Scope: 18 point defects in crystals that contain silicon. Quantities: maximum shift of a host atom and defect formation energy. Method: SevenNet-l3i5+D3(BJ), run in SevenNet 0.13.0.

```
crystal     crystal structure                                                                       defect  max. shift of a host atom (Å)  defect formation energy (eV)
HfSiC2                 Cmc2_1  O interstitial, +1.5% biaxial strain in the (10-10) plane, cell of 33 atoms                           0.57                         -2.37
SiGe4SnN8                  P1                            Si-on-Ge antisite (site 3 of 4), cell of 28 atoms                           0.10                         -2.25
SiSe2                    Ibam                                            Se interstitial, cell of 49 atoms                           1.01                          1.35
SnSiO4                 C222_1                                            Cu interstitial, cell of 25 atoms                           0.15                          1.38
Si3Sn3N8                   C2                                    N vacancy (site 1 of 4), cell of 27 atoms                           0.35                          1.42
HfSiO4                 Pmn2_1                                             O interstitial, cell of 49 atoms                           0.86                          2.07
CrSi2                  P6_422                                                 Cr vacancy, cell of 26 atoms                           0.05                          2.31
WSi2                   P6_222                                                  W vacancy, cell of 26 atoms                           0.11                          2.53
ZnSiN2                   P3m1                                            Si interstitial, cell of 37 atoms                           1.88                          2.72
Ru2SiGe                  P2_1                                                 Si vacancy, cell of 31 atoms                           0.22                          2.78
CoSi                    P2_13                                             C interstitial, cell of 33 atoms                           0.19                          3.18
Si6GeC5                  P31m                             C-on-Si antisite (site 1 of 3), cell of 36 atoms                           0.26                          3.69
Sc2Ga2SiO8               C2/m                                          Ga-on-Sc antisite, cell of 39 atoms                           0.21                          3.76
Hf3Si3N8                   R3                                   N vacancy (next to 3 Si), cell of 27 atoms                           0.12                          4.38
SiO2                    I-42d                                                 Si vacancy, cell of 23 atoms                           0.30                          7.36
Zr2SiGeO8                 I-4                            Ge-on-Zr antisite (site 2 of 2), cell of 24 atoms                           0.10                          7.95
CaLi2SiO4               I-42m                                                 Ca vacancy, cell of 31 atoms                           0.16                          9.36
Y2Si2O7                  C2/m                                                 Si vacancy, cell of 32 atoms                           0.58                         15.66
```

No clear relation between the maximum shift of a host atom and the defect formation energy is apparent in these data. Averaged over the 7 crystals that contain oxygen, the defect formation energy is 6.79 eV. Over the remaining crystals it is 1.79 eV. The energies given are for neutral defects. Atoms added or removed are exchanged with the pure elements.